### Table of band gap and effective hole mass for crystals that contain gallium

Below are 7 crystals that contain gallium with their band gap and effective hole mass. The values come from PBEsol+D3 calculations run in SIESTA 5.4.2. Before these calculations, the structures had been relaxed with PBE.

| crystal | structure | band gap (eV) | hole mass (mₑ) |
|---|---|---|---|
| Sr6GaN5 | P6_3/mcm | 0.536 | 2.4 |
| AlGa2AsP2 | P3m1 | 1.138 | 0.2 |
| AlGa3O6 | Cm | 2.279 | 3.3 |
| AlGa3P4 | Amm2 | 1.444 | 0.2 |
| Al5GaN6 | P31m | 3.689 | 0.6 |
| Ca6GaN5 | P6_3/mcm | 0.948 | 2.2 |
| Al3Ga2Sb5 | Cm | 0.581 | 0.1 |

The effective hole mass ranges from 0.1 mₑ for Al3Ga2Sb5 to 3.3 mₑ for AlGa3O6. The effective hole mass does not follow the band gap in any consistent way here.